The table lists the maximum zone-centre phonon frequency without LO shift, formation energy and density of 11 crystals of two elements, which I calculated with PET-OMat-S in UPET.

```
crystal    structure  max. phonon at Γ, no LO shift (cm⁻¹)  formation energy (eV/atom)  density (g/cm³)
Al4Te3          R-3m                                 277.1                      -0.112            4.695
AgRe            Cmmm                                 176.5                       0.692           15.065
VGa             Cmcm                                 294.9                      -0.119            7.021
Ni4Pt           R-3m                                 283.2                       0.030           11.858
HfMo2    cubic Laves                                 339.6                      -0.161           11.355
Si7C             R3m                                 729.5                       0.213            2.430
Al3W          I4/mmm                                 370.5                      -0.129            7.244
Ge15Pb          P3m1                                 269.4                       0.060            5.366
ZnTe        wurtzite                                 170.8                      -0.474            5.419
FeIr3     Cu3Au type                                 164.7                      -0.043           18.872
FeW3           Fm-3m                                 193.5                       0.221           17.031
```

Knowing the density of a crystal here says little about its formation energy. AgRe has the highest formation energy in the table (0.692 eV/atom), and ZnTe has the lowest formation energy (-0.474 eV/atom). With a density of 5.366 g/cm³ for Ge15Pb and 5.419 g/cm³ for ZnTe, the two are close, yet the formation energy differs clearly: 0.060 eV/atom against -0.474 eV/atom.